Computed density of states near the Fermi level and Fermi velocity across crystals of two elements

This table gathers calculated values of density of states near the Fermi level and Fermi velocity for 18 crystals of two elements. The calculations used vdW-DF2 and were run in SIESTA 5.4.2. The crystal structures were relaxed beforehand with PBEsol. Mean atomic masses are taken from the chemical formulas rather than from the calculations.

| crystal | DOS within 0.2 eV of the Fermi level (states/eV per atom) | mean atomic mass (u) | mean Fermi velocity (×10⁵ m/s) |
|---|---|---|---|
| NiSi (Pmmn) | 0.27 | 43.4 | 5.87 |
| NiSi2 (fluorite) | 0.28 | 38.3 | 7.06 |
| TaIr3 (Cu3Au type) | 0.36 | 189.4 | 6.38 |
| TaNi3 (I4/mmm) | 0.36 | 89.3 | 4.52 |
| MgPb (C2/m) | 0.42 | 115.8 | 9.43 |
| CuO (P4_2/mmc) | 0.54 | 39.8 | 3.02 |
| TaRh3 (Cu3Au type) | 0.54 | 122.4 | 5.35 |
| TaGe3 (I4/mmm) | 0.70 | 99.7 | 5.26 |
| MnSb (NiAs type) | 0.73 | 88.3 | 3.79 |
| TaCo3 (Cu3Au type) | 0.88 | 89.4 | 2.75 |
| Co2Ni (CdI2 type) | 0.90 | 58.9 | 3.45 |
| Co3Ag (P-6m2) | 0.94 | 71.2 | 2.93 |
| Co3Pd (P-6m2) | 0.97 | 70.8 | 2.98 |
| FeCo3 (P4/mmm) | 1.01 | 58.2 | 3.22 |
| TaRu3 (Cu3Au type) | 1.10 | 121.0 | 4.91 |
| V3Si (Fm-3m) | 1.20 | 45.2 | 2.18 |
| Ru3Si (Fm-3m) | 1.31 | 82.8 | 2.35 |
| CoRh (NiAs type) | 1.34 | 80.9 | 3.15 |

In this set, the Fermi velocity spans 2.18 ×10⁵ m/s (V3Si) to 9.43 ×10⁵ m/s (MgPb). Crystals with a higher Fermi velocity tend to have a lower density of states near the Fermi level.

For TaRu3 and CuO the pattern is reversed: TaRu3 leads in Fermi velocity (4.91 ×10⁵ m/s against 3.02 ×10⁵ m/s), yet its density of states near the Fermi level is higher (1.10 states/eV per atom against 0.54 states/eV per atom). Another counterexample comes from FeCo3 and TaCo3. Although FeCo3 shows the higher Fermi velocity of the two, at 3.22 ×10⁵ m/s against 2.75 ×10⁵ m/s, its density of states near the Fermi level is higher, with 1.01 states/eV per atom for FeCo3 and 0.88 states/eV per atom for TaCo3. For the 6 crystals that contain cobalt, the Fermi velocity averages 3.08 ×10⁵ m/s. The other crystals average 5.01 ×10⁵ m/s.